## Calculated maximum zone-centre phonon frequency without LO shift and mean nearest-neighbour distance of crystals of space group P4mm that contain carbon

The following table reports the maximum zone-centre phonon frequency without LO shift and mean nearest-neighbour distance of 15 crystals of space group P4mm that contain carbon. All values were computed at the PET-OMat-S level with UPET.

| crystal | max. phonon at Γ, no LO shift (cm⁻¹) | mean nearest-neighbour distance (Å) |
|---|---|---|
| KIn2AsC | 323.7 | 2.551 |
| CsY2AsC | 353.1 | 2.734 |
| Na2Zn2SeC | 453.0 | 2.466 |
| Cd2Fe3Co3C2 | 605.8 | 2.081 |
| Hf2TaNbCN3 | 609.8 | 2.190 |
| Mn3Cd2Ni3C2 | 615.8 | 2.095 |
| La3Ti3Al2C2 | 646.8 | 2.365 |
| Nb3Ru3CN5 | 666.6 | 2.124 |
| BaV2C2 | 675.0 | 2.158 |
| Y3Ti3Al2C2 | 682.9 | 2.364 |
| CaV2C2 | 685.7 | 2.079 |
| Mg2Co3Ni3C2 | 698.4 | 2.040 |
| MgNbOs2C4 | 1186.1 | 1.755 |
| MgHfOs2C4 | 1201.2 | 1.778 |
| MgTiOs2C4 | 1214.9 | 1.749 |

Of all entries, CsY2AsC shows the largest mean nearest-neighbour distance, 2.734 Å, and MgTiOs2C4 the smallest, 1.749 Å. For most of the crystals, a higher maximum zone-centre phonon frequency without LO shift goes together with a smaller mean nearest-neighbour distance. An exception is Y3Ti3Al2C2: its maximum zone-centre phonon frequency without LO shift (682.9 cm⁻¹) is higher than that of Cd2Fe3Co3C2 (605.8 cm⁻¹), yet its mean nearest-neighbour distance (2.364 Å) is larger than that of Cd2Fe3Co3C2 (2.081 Å).